For 14 crystals of three elements, the density and formation energy were calculated with LDA using GPAW. The results are given in the table below. With LDA, volumes usually come out slightly below measured values, and densities correspondingly slightly above.

```
crystal,density (g/cm³),formation energy (eV/atom)
HfV2W3 (Cmmm),15.3,0.030
NbPt2Si3 (Pmc2_1),10.6,-0.716
LiAg2Sn (Heusler),8.4,-0.263
SrZn2Ag2 (I4/mmm),7.2,-0.206
MgHgTe2 (R3m),6.1,-0.494
YMo6S8 (R-3),6.0,-1.141
Cd4Se3S (Cm),5.7,-0.574
CeFe4P12 (Im-3),5.4,-0.852
InAgS (Cmme),5.1,0.026
Al5CuSe8 (F-43m),4.9,-0.799
GaAlN2 (P-4m2),4.8,-1.189
Al2GaAs3 (P3m1),4.3,-0.415
Sc3AlN (Pm-3m),3.6,-1.282
Si6GeSn (R3m),3.5,0.066
```

Within this table, the density could not be predicted from the formation energy.